For 10 crystals of space group P6/mmm that contain silicon, lattice parameter a, density and elastic constant C33 were calculated with PET-OMat-S using UPET 0.3.1. The results are given below.

| crystal | a (Å) | density (g/cm³) | C33 (GPa) |
|---|---|---|---|
| Co6MoSi6 | 4.849 | 6.760 | 495.6 |
| HfFe6Si6 | 4.882 | 7.100 | 386.9 |
| ZrFe6Si6 | 4.895 | 6.156 | 386.3 |
| ZrCo6Si6 | 4.897 | 6.498 | 496.4 |
| SmNi2Si3 | 5.131 | 6.714 | 296.8 |
| LaNi2Si3 | 5.220 | 6.222 | 244.8 |
| LiRu3Si2 | 5.401 | 6.439 | 285.0 |
| LaOs3Si2 | 5.634 | 12.402 | 309.8 |
| ThRu3Si2 | 5.641 | 9.880 | 329.4 |
| YMg3Si2 | 5.795 | 2.922 | 128.3 |

Elastic constant C33 and lattice parameter a tend to move in opposite directions here. Crystals with a higher elastic constant C33 mostly show a smaller lattice parameter a. Compared with LaNi2Si3, ThRu3Si2 has a higher elastic constant C33 (329.4 GPa against 244.8 GPa) but a larger lattice parameter a (5.641 Å against 5.220 Å), contrary to the tendency. A second exception is ZrCo6Si6 against HfFe6Si6: the elastic constant C33 of ZrCo6Si6 is higher (496.4 GPa against 386.9 GPa), yet its lattice parameter a is larger (4.897 Å against 4.882 Å). The elastic constant C33 ranges from 128.3 GPa for YMg3Si2 to 496.4 GPa for ZrCo6Si6.